We calculated the band gaps of 13 crystals of space group C222 with LDA, using GPAW, and collected the results in the table. The structures themselves were relaxed with PBE, not with the method used for the values. Mean atomic masses were taken from the formulas, not from the calculations.

| crystal | mean atomic mass (u) | band gap (eV) |
|---|---|---|
| AuPdSn8 | 125 | 0.00 |
| AgPdSn8 | 116 | 0.00 |
| Cd10TeSe8S | 96 | 0.23 |
| Ga2Sb4As4PN | 81 | 0.00 |
| Si2Ge3Pb | 80 | 0.00 |
| Fe2SeS | 56 | 0.00 |
| Zr2CrSi6 | 45 | 0.00 |
| HfTi2O6 | 41 | 3.63 |
| ZrHfTi2O8 | 41 | 2.16 |
| Ge2SnO6 | 40 | 2.23 |
| ZrSi3O8 | 25 | 4.14 |
| GeC2O6 | 21 | 3.97 |
| Si2CO6 | 18 | 5.87 |

Averaged over the 6 crystals that contain oxygen, the band gap is 3.67 eV. The remaining crystals average 0.03 eV. There is a clear tendency in the table. Crystals whose band gap is larger usually have a mean atomic mass that is lower. One pair that goes against it is Cd10TeSe8S (band gap 0.23 eV, mean atomic mass 96 u) and Zr2CrSi6 (band gap 0.00 eV, mean atomic mass 45 u). Cd10TeSe8S has the larger band gap, yet its mean atomic mass is higher.